Calculated values of minimum direct gaps for 18 crystals that contain selenium are collected in the table. The calculations used HSE06 in VASP. All structures come from an earlier relaxation with PBE, a different method. The column of mean atomic mass follows from the formula alone.

```
crystal,minimum direct gap (eV),mean atomic mass (u)
Sn2PbSe3 (P-3m1),0.2,113.59
HgCdSe2 (P-4m2),0.6,117.74
Sb2Te2Se (Pm),0.6,115.54
Pb4SeS3 (Cmmm),0.9,125.49
NaLiSe2 (P6_3/mmc),1.1,46.97
GaAgSe2 (I-42d),1.2,83.88
ZnCd3Se4 (P-43m),1.6,89.81
AlCo4CuSe8 (F-43m),1.7,68.43
ZnCdSe2 (P-4m2),1.7,83.93
Al2CdSe4 (spinel),2.3,68.89
ZnSe (wurtzite),2.3,72.18
Mg4Te3Se (P-43m),2.9,69.87
CaY2Se4 (spinel),3.1,76.25
Be4CdSe5 (I-4m2),3.2,54.33
NaYSe2 (R-3m),3.8,67.46
CaSe (rock salt),4.1,59.52
Li4SeS (R-3m),4.6,23.13
Na2SeO4 (Fddd),5.3,26.99
```

In most cases, the minimum direct gap is smaller where the mean atomic mass is higher. Compare CaY2Se4 with NaLiSe2: CaY2Se4 has the higher mean atomic mass, 76.25 u against 46.97 u, and still its minimum direct gap (3.1 eV) is larger than that of NaLiSe2 (1.1 eV). A clear contrast appears between AlCo4CuSe8 and NaYSe2: nearly equal in mean atomic mass (68.43 u, 67.46 u), they differ in minimum direct gap (1.7 eV, 3.8 eV). Na2SeO4 shows the largest minimum direct gap here (5.3 eV), Sn2PbSe3 the smallest (0.2 eV).